## Table of formation energy, density and volume per atom for crystals that contain tantalum

This file holds formation energy, density and volume per atom for 8 crystals that contain tantalum. The values come from PBEsol calculations run in ABINIT. Unlike the other values, the mean atomic mass does not come from the calculations. It is fixed by the formula.

| crystal | mean atomic mass (u) | formation energy (eV/atom) | density (g/cm³) | volume per atom (Å³) |
|---|---|---|---|---|
| TaNb (CsCl type) | 136.9 | 0.0004 | 12.90 | 17.62 |
| HfTaAl4 (F-43m) | 77.9 | -0.3103 | 8.01 | 16.15 |
| Ta2Si (I4/mcm) | 130.0 | -0.6026 | 13.64 | 15.83 |
| TaNbC2 (R-3m) | 74.5 | -0.6582 | 11.25 | 10.99 |
| TaVN2 (P-6m2) | 65.0 | -1.3396 | 11.28 | 9.57 |
| TaVIn2O8 (Amm2) | 49.1 | -2.1635 | 5.76 | 14.16 |
| Sr2TaBiO6 (R-3) | 66.1 | -2.6130 | 7.50 | 14.63 |
| Ta2O5 (Pmmn) | 63.1 | -2.9102 | 7.66 | 13.69 |

TaNb has the highest formation energy in the table, 0.0004 eV/atom. Ta2O5 has the lowest formation energy, -2.9102 eV/atom. In most cases, the formation energy is higher where the mean atomic mass is higher. This is a tendency, not a rule. Ta2Si is an exception. Its mean atomic mass is higher than that of HfTaAl4 (130.0 u against 77.9 u). Yet its formation energy is lower: -0.6026 eV/atom against -0.3103 eV/atom. Mean formation energy: -2.5622 eV/atom for the 3 crystals that contain oxygen, -0.5821 eV/atom for the others. The mean atomic mass is almost equal for TaVN2 and Sr2TaBiO6, at 65.0 u and 66.1 u. The formation energy is not: -1.3396 eV/atom for TaVN2, -2.6130 eV/atom for Sr2TaBiO6.